### Densities of states near the Fermi level of crystals of two elements

Using FLEUR at the PBEsol level, we obtain the densities of states near the Fermi level for 11 crystals of two elements. The table below summarizes them. The calculations do not produce the mean atomic mass. We obtain it from the formula.

| crystal | structure | mean atomic mass (u) | DOS within 0.2 eV of the Fermi level (states/eV per atom) |
|---|---|---|---|
| RuGe | NiAs type | 87 | 0.583 |
| Ir3Mo | Cu3Au type | 168 | 0.780 |
| CdSe | NiAs type | 96 | 0.053 |
| InBi2 | P6/mmm | 178 | 0.506 |
| Al3Ag | I4/mmm | 47 | 0.329 |
| Ta2N | I4_1/amd | 125 | 0.395 |
| Co3As | Pm-3n | 63 | 1.520 |
| PtGe4 | P4/nbm | 97 | 0.394 |
| Ir2P | antifluorite | 138 | 0.302 |
| ZnPd | P4/mmm | 86 | 0.214 |
| TaW3 | Cmmm | 183 | 0.383 |

Co3As shows the highest density of states near the Fermi level in the table (1.520 states/eV per atom), while CdSe shows the lowest (0.053 states/eV per atom). In this table the density of states near the Fermi level and the mean atomic mass show no clear relation.